### Band gap and mean nearest-neighbour distance across a set of crystals of space group R3m that contain phosphorus

Using VASP with r2SCAN, the band gap and mean nearest-neighbour distance were calculated for 10 crystals of space group R3m that contain phosphorus, and the results are collected in the table below. The mean atomic mass does not come from the calculations, since it is fixed by the chemical formula.

| crystal | mean atomic mass (u) | band gap (eV) | mean nearest-neighbour distance (Å) |
|---|---|---|---|
| Ga7Sb3P4 | 69.8 | 0.00 | 2.43 |
| Al2In5Sb2P5 | 73.3 | 0.00 | 2.51 |
| Ga3B2P4N | 36.9 | 0.00 | 2.00 |
| Y2HgP2Br2 | 85.7 | 0.00 | 2.69 |
| In4BiAsP2 | 100.6 | 0.00 | 2.62 |
| B7Sb3P4 | 40.3 | 0.24 | 2.03 |
| InBP2 | 46.9 | 0.24 | 2.13 |
| Cs4CdAsP | 107.1 | 0.92 | 3.13 |
| Al2In3P5 | 55.3 | 1.57 | 2.45 |
| Al3Ga2As3P2 | 50.7 | 1.61 | 2.40 |

Looking at the mean nearest-neighbour distance, the two ends of the range are Cs4CdAsP with 3.13 Å and Ga3B2P4N with 2.00 Å. On the whole, the mean atomic mass tends to be higher where the mean nearest-neighbour distance is larger. An exception is Y2HgP2Br2: its mean nearest-neighbour distance is larger than that of In4BiAsP2 (2.69 Å against 2.62 Å), yet its mean atomic mass is lower (85.7 u against 100.6 u).